Crystals of space group P4/mmm: maximum atomic spin moments

We calculated the maximum atomic spin moments of 10 crystals of space group P4/mmm with PBE, using CP2K 2026.2. The results are shown in the table below. The atomic positions and cell shapes come from an earlier relaxation with PBEsol. The mean atomic mass is given for reference. It follows from the formula and is not something the calculations produce.

```
crystal,mean atomic mass (u),max. spin moment of an atom (μB)
Ba2CrHgS4,82,3.755
Sr2CrHgS4,70,3.662
Ca2CrHgS4,58,3.572
Mn3BN3,31,3.196
Sr2FeRuO6,43,3.184
La2AlFeO6,46,2.334
AlNi6Au,72,0.433
Mo2GeSnO8,43,0.010
CoRh,81,0.000
La2VCoS6,58,0.000
```

Sorting the crystals by mean atomic mass does not bring any order into the maximum atomic spin moment. In this table, the two properties are not clearly related. Looking only at the mean atomic mass, we could hardly tell Ba2CrHgS4 (82 u) from CoRh (81 u). Their maximum atomic spin moment, however, is clearly different, with 3.755 μB for Ba2CrHgS4 and 0.000 μB for CoRh.